The table lists the Fermi velocities of 10 crystals that contain niobium, calculated with PBE in FLEUR MaX-R8.1. Before these calculations, each structure was relaxed with PBEsol. The mean atomic mass column follows directly from each formula.

```
crystal  structure  mean atomic mass (u)  mean Fermi velocity (×10⁵ m/s)
NbVCO         P3m1                    43                           3.065
NbN       wurtzite                    53                           3.271
NbNi3       I4/mmm                    67                           4.032
NbCo2Ru     P4/mmm                    78                           3.382
NbAs2       I4/mmm                    81                           8.107
Nb2Mo        P-3m1                    94                           5.590
NbMo2        P-3m1                    95                           7.559
NbMo2         Fmmm                    95                           7.938
Nb2W          Fmmm                   123                           5.741
NbWMo         P3m1                   124                           7.701
```

The highest Fermi velocity in the table belongs to NbAs2 (8.107 ×10⁵ m/s), the lowest to NbVCO (3.065 ×10⁵ m/s). The tendency is clear but not strict: a higher mean atomic mass usually means a higher Fermi velocity. Compare Nb2W with NbAs2: mean atomic mass 123 u against 81 u, Fermi velocity 5.741 ×10⁵ m/s against 8.107 ×10⁵ m/s. The mean atomic mass of Nb2W is higher, yet its Fermi velocity is lower. Averaged over the 4 crystals that contain molybdenum, the Fermi velocity is 7.197 ×10⁵ m/s. For the remaining crystals it is 4.600 ×10⁵ m/s. Compare Nb2Mo and NbMo2 (Fmmm): mean atomic mass 94 u and 95 u, Fermi velocity 5.590 ×10⁵ m/s and 7.938 ×10⁵ m/s. Similar in one, clearly apart in the other.